# Density and lattice parameter a in a set of crystals of space group P3m1 that contain sulfur

This section reports calculated density and lattice parameter a for 12 crystals of space group P3m1 that contain sulfur. All values come from MACE-MPA-0+D3(BJ) calculations carried out in MACE 0.3.16.

<table>
<tr><th>crystal</th><th>density (g/cm³)</th><th>a (Å)</th></tr>
<tr><td>Mg2TeS</td><td>3.146</td><td>4.3075</td></tr>
<tr><td>Mg2ZnTe2S</td><td>3.893</td><td>4.3055</td></tr>
<tr><td>Mg3Se2S</td><td>2.920</td><td>4.1293</td></tr>
<tr><td>Be3Cd3Se5S</td><td>5.013</td><td>3.9044</td></tr>
<tr><td>AlBiS3</td><td>4.676</td><td>3.8544</td></tr>
<tr><td>Zn5HgS6</td><td>4.872</td><td>3.8487</td></tr>
<tr><td>ZrSnSeS3</td><td>4.625</td><td>3.6631</td></tr>
<tr><td>Hf2TiSe3S3</td><td>6.254</td><td>3.5932</td></tr>
<tr><td>ZrPtS4</td><td>5.575</td><td>3.5663</td></tr>
<tr><td>AlAgS2</td><td>4.571</td><td>3.4948</td></tr>
<tr><td>Mo4Se5S3</td><td>6.268</td><td>3.2351</td></tr>
<tr><td>W2Mo2SeS7</td><td>6.592</td><td>3.1734</td></tr>
</table>

- Taken as a whole, the table suggests that a lower density usually accompanies a larger lattice parameter a.
- Be3Cd3Se5S and AlAgS2 illustrate an exception: the lattice parameter a of Be3Cd3Se5S (3.9044 Å) is larger than that of AlAgS2 (3.4948 Å), but the density of Be3Cd3Se5S (5.013 g/cm³) is higher than that of AlAgS2 (4.571 g/cm³).
- Averaged over the 3 crystals that contain magnesium, the lattice parameter a is 4.2474 Å. For the remaining crystals the average is 3.5926 Å.
- In terms of lattice parameter a, Mg2TeS (4.3075 Å) and W2Mo2SeS7 (3.1734 Å) mark the two ends of the range.